On the surface energy, density of states near the Fermi level and work function of films with (100) faces

The table lists surface energy, density of states near the Fermi level and work function for 16 films with (100) faces, calculated with PBEsol in Quantum ESPRESSO.

| crystal | crystal structure | film | surface energy (J/m²) | DOS within 0.2 eV of the Fermi level (states/eV per atom) | work function (eV) |
|---|---|---|---|---|---|
| CoW2B2(100) | Immm | 4.7 Å | 4.5 | 0.8 | 4.69 |
| TaMoN(100) | P4/nmm | 4.6 Å | 3.4 | 0.7 | 4.18 |
| PtRu(100) | Pmn2_1 | 4.1 Å | 2.8 | 1.8 | 5.08 |
| W2MoSi6(100) | C2/m | 5.9 Å | 2.8 | 0.5 | 4.98 |
| Rh5Ru(100) | C2/m | 5.7 Å | 2.7 | 1.3 | 4.95 |
| HfSi(100) | Pnma | 6.8 Å | 2.7 | 0.5 | 2.98 |
| MoSiGe(100) | I4mm | 4.9 Å | 2.5 | 0.9 | 4.80 |
| Ni2Cu(100) | I4/mmm | 6.2 Å | 2.5 | 1.5 | 4.66 |
| ZrGe(100) | Pnma | 3.5 Å | 2.2 | 0.9 | 3.25 |
| NiIrSi2(100) | Pmn2_1 | 3.4 Å | 2.1 | 0.7 | 4.60 |
| TiMoN(100) | I-4m2 | 8.4 Å | 2.1 | 0.7 | 3.80 |
| CoNi2Si6(100) | Immm | 5.7 Å | 1.8 | 0.6 | 4.99 |
| NiAs2(100) | Pnnm | 4.7 Å | 1.6 | 0.6 | 4.84 |
| TiNiSiGe(100) | Pmn2_1 | 7.6 Å | 1.4 | 0.5 | 4.34 |
| NiCu2Sn(100) | Pmmn | 6.4 Å | 1.3 | 0.5 | 4.67 |
| TiIrSi2(100) | P2_1/m | 9.2 Å | 1.2 | 0.7 | 4.07 |

Values of work function run from 2.98 eV (HfSi(100)) up to 5.08 eV (PtRu(100)). Here the surface energy and the work function are not clearly related.